Values of mean nearest-neighbour distance and electron affinity are given for 14 films with (11-20) faces. All were calculated with HSE06 in the unnamed code.

| crystal | crystal structure | film | mean nearest-neighbour distance (Å) | electron affinity (eV) |
|---|---|---|---|---|
| MgTiO3(11-20) | R3c | 10.1 Å | 1.868 | 3.48 |
| BaNiF6(11-20) | R-3m | 7.3 Å | 1.887 | 6.31 |
| La2MgMnO6(11-20) | R-3 | 5.5 Å | 1.949 | 3.92 |
| SrTa2O6(11-20) | P-31m | 5.3 Å | 1.936 | 1.72 |
| MgZn2P2(11-20) | P-3m1 | 3.9 Å | 2.401 | 3.28 |
| Y2ZnNiO6(11-20) | R-3 | 10.9 Å | 1.932 | 5.20 |
| La2MgHfO6(11-20) | R-3 | 8.6 Å | 2.081 | 1.62 |
| BaMg2As2(11-20) | P-3m1 | 13.4 Å | 2.777 | 2.47 |
| In2O3(11-20) | R-3c | 8.3 Å | 2.084 | 5.44 |
| ZnInAsTe(11-20) | R3m | 8.6 Å | 2.536 | 3.76 |
| Mg2CdHgTe4(11-20) | P3m1 | 4.6 Å | 2.737 | 3.06 |
| In4AsP3(11-20) | P3m1 | 6.3 Å | 2.538 | 3.97 |
| CsIBr2(11-20) | R-3m | 6.4 Å | 2.955 | 3.79 |
| ZnInAsSe(11-20) | R3m | 12.5 Å | 2.493 | 3.93 |

In this set, the mean nearest-neighbour distance shows no clear dependence on the electron affinity. La2MgMnO6(11-20) and ZnInAsSe(11-20) have nearly the same electron affinity (3.92 eV and 3.93 eV), but their mean nearest-neighbour distance differs clearly: 1.949 Å and 2.493 Å. Across the table, the mean nearest-neighbour distance ranges from 1.868 Å for MgTiO3(11-20) to 2.955 Å for CsIBr2(11-20).